Computed formation energy, density and volume per atom of some crystals that contain sulfur

Here we compare 16 crystals that contain sulfur by their formation energy, density and volume per atom. The values are not measured but calculated, with MACE-MPA-0 in MACE 0.3.16. Unlike the other columns, the mean atomic mass was not calculated but taken from the formula.

```
crystal     structure  formation energy (eV/atom)  density (g/cm³)  volume per atom (Å³)  mean atomic mass (u)
Ca2Ti2S5O        Fmm2                       -1.78            3.095                 18.89                  35.2
Ba2MnSiS6       P-3m1                       -1.17            4.041                 22.60                  55.0
MgZn2S3          Imm2                       -1.01            3.286                 21.16                  41.9
Mg2Cd2SeS3       P3m1                       -0.99            3.612                 25.78                  56.1
Li2ZnSnS4          Pc                       -0.91            3.083                 21.97                  40.8
MgIn2S4        spinel                       -0.82            3.959                 22.90                  54.6
Be3CuS4         P-43m                       -0.78            2.924                 15.53                  27.4
Cs2Pd2PtS4       Fmmm                       -0.78            5.169                 28.63                  89.1
Zn3SeS2          Imm2                       -0.78            4.401                 21.33                  56.5
InTlS2       P6_3/mmc                       -0.53            6.434                 24.73                  95.8
Co4NiCuS8       F-43m                       -0.43            4.883                 14.92                  43.9
CdCuS2           P3m1                       -0.32            4.593                 21.70                  60.0
ZnPb3Te2S2     P4/mmm                       -0.32            7.049                 29.63                 125.8
Cd3Pb3Te5S       Pmmm                       -0.32            7.205                 31.28                 135.7
CuSbS2            R3m                       -0.03            4.508                 22.97                  62.4
Ag8S            F-43m                        0.24            7.844                 21.05                  99.4
```

By and large, mean atomic mass and volume per atom rise together in this table, with a higher mean atomic mass usually meaning a larger volume per atom. The tendency has exceptions. One is Ag8S, which has a higher mean atomic mass than Mg2Cd2SeS3 (99.4 u against 56.1 u) but a volume per atom of 21.05 Å³, smaller than the 25.78 Å³ of Mg2Cd2SeS3. The volume per atom ranges from 14.92 Å³ for Co4NiCuS8 to 31.28 Å³ for Cd3Pb3Te5S. Dividing the table into the 4 crystals that contain copper and those that do not gives mean volume per atom values of 18.78 Å³ and 24.16 Å³ respectively. Whether all of these crystals can be made is not something calculations of this sort can settle. Some of them exist only on paper.